To get a feel for how such data can be read, we start from a table of 9 point defects in crystals that contain gallium. Their distance to the site's neighbours and change in volume per atom were calculated with LDA in CP2K 2026.2.

```
crystal      crystal structure                      defect  mean distance to neighbours (Å)  change in volume (%)
AlGa2As2N                I-4m2  Zn-doped, cell of 30 atoms                             2.14                -0.452
Ga3P2N                    P3m1   C-doped, cell of 24 atoms                             2.05                -0.342
AlGa3Sb2As2               Pmm2                    12.5% Ge                             2.42                 0.011
GaSe                     P-6m2  Ge-doped, cell of 32 atoms                             2.50                 0.422
GaP                zinc blende  As-doped, cell of 32 atoms                             2.41                 0.702
GaGe2SbTe5                P3m1                      25% In                             2.98                 1.501
AlGa4As5                   I-4  Pb-doped, cell of 40 atoms                             2.66                 2.350
K2Ga3                   I4/mmm                    16.7% Hg                             2.81                 2.656
AlGa4P5                    R3m                      25% Sn                             2.56                 5.895
```

There is a clear trend between the distance to the site's neighbours and the change in volume per atom. On the whole, the crystals with a larger distance to the site's neighbours also show a larger change in volume per atom. The comparison of GaGe2SbTe5 with 25% In with AlGa4P5 with 25% Sn goes against the trend. Although GaGe2SbTe5 with 25% In has the larger distance to the site's neighbours of the two, 2.98 Å rather than 2.56 Å, its change in volume per atom is smaller: 1.501 % against 5.895 %. Reading down the column, we find that the distance to the site's neighbours is largest for GaGe2SbTe5 with 25% In, at 2.98 Å, and smallest for C-doped Ga3P2N, at 2.05 Å.